For 11 crystals of space group Imm2, I calculated the Young's modulus, density, mean nearest-neighbour distance and Debye temperature with MACE-MPA-0 in MACE. The results are in the table below.

| crystal | Young's modulus (GPa) | density (g/cm³) | mean nearest-neighbour distance (Å) | elastic Debye temperature (K) |
|---|---|---|---|---|
| SiC | 221.4 | 2.917 | 1.76 | 800.81 |
| SiGe2SnO8 | 305.9 | 5.835 | 1.87 | 701.99 |
| Zn4CuO5 | 86.2 | 5.440 | 1.99 | 348.01 |
| Zn6CdO7 | 99.6 | 5.636 | 2.02 | 363.37 |
| In4AgAu3O8 | 96.3 | 8.565 | 2.11 | 273.66 |
| W3MoC4 | 586.1 | 14.080 | 2.19 | 614.53 |
| Al5As4P | 97.8 | 3.390 | 2.44 | 389.37 |
| Zn2CdHg2Te5 | 40.7 | 6.282 | 2.75 | 161.45 |
| ZnCd4Te5 | 35.2 | 5.429 | 2.80 | 158.80 |
| YTaW2Mo2 | 165.1 | 12.429 | 2.83 | 280.40 |
| MgCd4Te5 | 31.8 | 5.074 | 2.86 | 154.37 |

Of the crystals in the table, SiC has the highest Debye temperature, at 800.81 K, and MgCd4Te5 has the lowest Debye temperature, at 154.37 K. The Young's modulus and the Debye temperature tend to rise together: crystals with a higher Young's modulus mostly show a higher Debye temperature.

This does not hold for W3MoC4 and SiC. The Young's modulus of W3MoC4 is higher, at 586.1 GPa against 221.4 GPa, but its Debye temperature is lower, at 614.53 K against 800.81 K. Comparing YTaW2Mo2 with Al5As4P gives a further counterexample: the Young's modulus is 165.1 GPa for YTaW2Mo2 and 97.8 GPa for Al5As4P, whereas the Debye temperature is 280.40 K for YTaW2Mo2 and 389.37 K for Al5As4P, so the Debye temperature of YTaW2Mo2 is lower despite its higher Young's modulus.